# Results for crystals that contain strontium: density and basal-plane phonon-limited resistivity at 300 K

Using the unnamed code at the r2SCAN level, we calculated the density and basal-plane phonon-limited resistivity at 300 K of 12 crystals that contain strontium. The results are tabulated below.

| crystal | density (g/cm³) | basal-plane phonon-limited resistivity at 300 K (μΩ cm) |
|---|---|---|
| SrRhGe3 (I4mm) | 6.738 | 31 |
| SrGa4 (I4/mmm) | 5.813 | 15 |
| Sr2NiCuAs2 (P-6m2) | 5.647 | 17 |
| SrPtAs (P6_3/mmc) | 8.345 | 35 |
| SrAg2Ge2 (I4/mmm) | 6.931 | 16 |
| SrCu2Ge2 (I4/mmm) | 6.489 | 14 |
| SrPdAs (P6_3/mmc) | 6.272 | 24 |
| SrMg2InSn (I4mm) | 4.395 | 12 |
| SrPt6B2 (P6/mmm) | 14.093 | 9 |
| SrPd2Ge2 (I4/mmm) | 7.430 | 35 |
| SrMg2InGe (I4mm) | 4.217 | 13 |
| SrMg2AlIn (I4mm) | 3.436 | 18 |

There is no obvious connection between the basal-plane phonon-limited resistivity at 300 K and the density of these crystals.